The table lists lattice parameter a and density for 17 crystals of space group I-42m that contain sulfur, calculated with PET-OMAD-S in UPET 0.3.1. The column of mean atomic mass follows directly from each formula.

| crystal | mean atomic mass (u) | a (Å) | density (g/cm³) |
|---|---|---|---|
| K3AsS4 | 40.1 | 6.97 | 1.9 |
| SrLi2GeS4 | 37.8 | 6.51 | 3.1 |
| MgZn3S4 | 43.6 | 5.43 | 3.6 |
| Al2CuAgS4 | 44.2 | 5.30 | 3.8 |
| SrCu2SiS4 | 46.4 | 6.13 | 4.0 |
| Li4Cu3AgS4 | 37.9 | 5.64 | 4.3 |
| MgAg2SnS4 | 60.9 | 5.66 | 4.4 |
| NbCu3S4 | 51.5 | 5.26 | 4.7 |
| Ag3PS4 | 60.4 | 5.56 | 4.8 |
| BaSrPb2S6 | 83.2 | 6.95 | 4.9 |
| Zn4TeSe2S | 72.4 | 5.68 | 5.3 |
| Cd4TeSeS2 | 90.0 | 6.05 | 5.4 |
| ZnCu2PbS4 | 66.0 | 5.45 | 5.4 |
| HfCu4S4 | 62.3 | 5.47 | 5.9 |
| ZrHf3S8 | 73.6 | 6.15 | 6.1 |
| Hf4Si3GeS4 | 83.3 | 4.98 | 8.4 |
| Pt4TeS3 | 125.5 | 5.07 | 10.3 |

Crystals with a higher density mostly have a higher mean atomic mass as well. Against this tendency, the density of HfCu4S4 exceeds that of BaSrPb2S6 (5.9 g/cm³ against 4.9 g/cm³), while its mean atomic mass is lower: 62.3 u against 83.2 u. Although its atoms are heavier, BaSrPb2S6 is less dense than HfCu4S4. They take up more room, 27.9 Å³ per atom compared with 17.6 Å³, and since density is mean atomic mass over volume per atom, this decides it. Of all entries, Pt4TeS3 has the highest density (10.3 g/cm³) and K3AsS4 the lowest (1.9 g/cm³).